# Crystals that contain tellurium and their calculated density, volume per atom and formation energy

We consider 14 crystals that contain tellurium. Their density, volume per atom and formation energy were calculated at the PET-MAD-S 1.6 level with UPET and are listed in the table. Only the mean atomic mass is not a computed quantity here, as it is determined by the formula. The calculations say nothing about whether all of these crystals can be made, and several of them exist so far only on paper.

```
crystal       structure  mean atomic mass (u)  density (g/cm³)  volume per atom (Å³)  formation energy (eV/atom)
Pd4Sb4TeSe3          R3                106.44             7.88                  22.4                     −0.4132
Zn4TeSeS2          Amm2                 66.53             4.91                  22.5                     −0.8299
Sc6VTe2           P-62m                 63.99             4.70                  22.6                     −0.6261
In2Cu2TeSe2S         C2                 84.29             5.61                  25.0                     −0.5226
Ga2TeSe          P4/mbm                 86.50             5.41                  26.6                     −0.3631
MgPb2TeSe2       I4/mmm                120.71             7.04                  28.5                     −0.7925
Sn5Te2Se2S         Imm2                103.88             5.85                  29.5                     −0.3372
InTe          rock salt                121.21             6.64                  30.3                     −0.4080
Zn3Hg3Te5Se        P3m1                126.24             6.77                  31.0                     −0.3966
CdAu2GeTe4        I-42m                136.17             7.15                  31.6                     −0.1506
MgZnHgTe3          C222                112.18             5.74                  32.4                     −0.6189
Ba3Hf2Te7        I4/mmm                138.51             6.21                  37.1                     −1.4695
SrTe2              Pa-3                114.27             4.63                  40.9                     −1.2834
CsInTeSe           Pmm2                113.58             4.38                  43.0                     −0.8642
```

As a rule, though not without exceptions, the crystals with the higher mean atomic masses also show the larger volumes per atom. Zn3Hg3Te5Se runs against this trend. Its mean atomic mass is higher than that of CsInTeSe (126.24 u against 113.58 u), yet its volume per atom is smaller (31.0 Å³ against 43.0 Å³).

The same kind of deviation appears for Pd4Sb4TeSe3 relative to In2Cu2TeSe2S, since Pd4Sb4TeSe3 combines a higher mean atomic mass (106.44 u, compared with 84.29 u) with a smaller volume per atom (22.4 Å³, compared with 25.0 Å³). The mean atomic mass hardly distinguishes MgZnHgTe3 from CsInTeSe, with 112.18 u and 113.58 u. Their volumes per atom, however, are 32.4 Å³ and 43.0 Å³.